A table of Debye temperature and volume per atom for crystals that contain oxygen

The values in the table below are the Debye temperature and volume per atom of 11 crystals that contain oxygen, calculated with MACE-MPA-0 using MACE.

| crystal | structure | elastic Debye temperature (K) | volume per atom (Å³) |
|---|---|---|---|
| SiO2 | rutile | 1150 | 8.122 |
| MgCO3 | R-3c | 709 | 9.663 |
| Ti2Sn3O10 | P4_2/mnm | 574 | 11.787 |
| La4Al3GaO12 | R-3 | 568 | 11.412 |
| Mg2Ga3InO8 | R-3m | 542 | 11.364 |
| Mg2HfSnO6 | R3 | 507 | 11.763 |
| LaMgNO | P4/mmm | 444 | 15.033 |
| Sr3Rh2O7 | I4/mmm | 413 | 13.603 |
| La3Lu4YO12 | Pm | 398 | 14.377 |
| NaTaNbAgO6 | R3 | 305 | 13.807 |
| CaZnO2 | Cmmm | 277 | 15.694 |

The Debye temperature tends to move opposite to the volume per atom, in the sense that crystals whose volume per atom is larger mostly have a lower Debye temperature. Ti2Sn3O10 and Mg2Ga3InO8 go against the trend. With a volume per atom of 11.787 Å³, Ti2Sn3O10 lies above Mg2Ga3InO8 at 11.364 Å³, while its Debye temperature is higher, at 574 K against 542 K. The largest volume per atom belongs to CaZnO2 and the smallest volume per atom belongs to SiO2, with values of 15.694 Å³ and 8.122 Å³.